The table below lists the electron affinity, ionisation energy and minimum direct gap of 6 films that contain tin, all calculated with optB88-vdW in VASP. Before these calculations, PBE relaxes the crystal structures.

| crystal | crystal structure | film | electron affinity (eV) | ionisation energy (eV) | minimum direct gap (eV) |
|---|---|---|---|---|---|
| SnC(110) | zinc blende | 9.0 Å, H-capped | 3.1 | 4.794 | 1.7 |
| SnPbTe3(11-20) | R3m | 6.5 Å | 4.7 | 4.973 | 0.5 |
| GeSnTeSe(11-20) | R3m | 4.2 Å | 4.1 | 5.102 | 1.1 |
| SnPb2Te2Se(10-10) | P-3m1 | 15.7 Å | 4.2 | 4.646 | 0.5 |
| SnPbSeS(11-20) | R3m | 8.5 Å | 3.7 | 4.771 | 1.2 |
| GeSnSe2(11-20) | R3m | 4.1 Å | 4.0 | 5.055 | 1.4 |

We find no obvious pattern linking the minimum direct gap to the ionisation energy across the table.